Calculated minimum direct gaps of crystals that contain oxygen

We calculated the minimum direct gaps of 14 crystals that contain oxygen. The method was mBJ, and the program was VASP 6.6.1. The results are in the table. A prior relaxation with PBE supplied the crystal structures. We did not calculate the mean atomic mass. We read it off the chemical formula.

| crystal | structure | mean atomic mass (u) | minimum direct gap (eV) |
|---|---|---|---|
| MgZrB2O6 | R-3 | 23 | 5.332 |
| SrSc2HfO6 | P4/mmm | 45 | 2.881 |
| MgTiO3 | P4mm | 24 | 4.248 |
| TiO2 | Pbcn | 27 | 3.394 |
| AlInO3 | R-3c | 38 | 3.647 |
| ScAl2BiO6 | R3 | 40 | 4.000 |
| HfSiO4 | F-43m | 45 | 8.044 |
| Sc3AlO6 | R3 | 26 | 5.558 |
| Sr2ZrPbO6 | Amm2 | 57 | 2.061 |
| HfTiO4 | P-4m2 | 48 | 3.365 |
| MgZn3Cd3O7 | Cm | 48 | 2.024 |
| RbZn2BO3F2 | R32 | 35 | 6.812 |
| Bi3AsO7 | P-1 | 74 | 3.115 |
| AlInO3 | C2/m | 38 | 3.763 |

- The largest minimum direct gap belonged to HfSiO4. It came to 8.044 eV. The smallest belonged to MgZn3Cd3O7, at 2.024 eV.
- A larger minimum direct gap generally went with a lower mean atomic mass. This was a tendency, not a strict rule.
- The tendency failed for HfSiO4 and TiO2. HfSiO4 had a larger minimum direct gap (8.044 eV against 3.394 eV). But its mean atomic mass of 45 u was higher than the 27 u of TiO2.
- A similar minimum direct gap did not mean a similar mean atomic mass. TiO2 and HfTiO4 had minimum direct gap values of 3.394 eV and 3.365 eV, but mean atomic mass values of 27 u and 48 u.